# Calculated distance to the site's neighbours and change in volume per atom of point defects in crystals that contain arsenic

The table below holds the distance to the site's neighbours and change in volume per atom for 8 point defects in crystals that contain arsenic. All values are computed with GFN1-xTB in tblite 0.8.0.

```
crystal     crystal structure                                                               defect  mean distance to neighbours (Å)  change in volume (%)
GaAs              zinc blende                                            C-doped, cell of 32 atoms                           2.1330                  -4.2
In5As2P3                I-4m2                                                               10% Si                           2.2628                  -3.1
GaAlAs2                  P3m1                                           Be-doped, cell of 48 atoms                           2.3485                  -1.2
Ga4As3P                  P3m1                                           Al-doped, cell of 32 atoms                           2.4158                  -0.6
Al3AsP2                  C222                                                               25% Se                           2.5289                   6.4
AlGa5As6                 P3m1                                           Ge-doped, cell of 36 atoms                           2.5330                   1.0
Al2Ga2As3P              P-4m2  Ge-doped, +0.5% biaxial strain in the (001) plane, cell of 32 atoms                           2.6190                   0.4
AlGa3InAs5                R3m                                           Sn-doped, cell of 30 atoms                           2.6657                   0.9
```

I find the largest change in volume per atom for Al3AsP2 with 25% Se (6.4 %) and the smallest change in volume per atom for C-doped GaAs (-4.2 %). As a rule, the distance to the site's neighbours is larger where the change in volume per atom is larger, though not in every case.

Al3AsP2 with 25% Se has a larger change in volume per atom than Ge-doped Al2Ga2As3P (6.4 % against 0.4 %), yet its distance to the site's neighbours is smaller (2.5289 Å against 2.6190 Å). Averaged over the 5 crystals that contain aluminium, the change in volume per atom is 1.5 %. For the rest it is -2.6 %.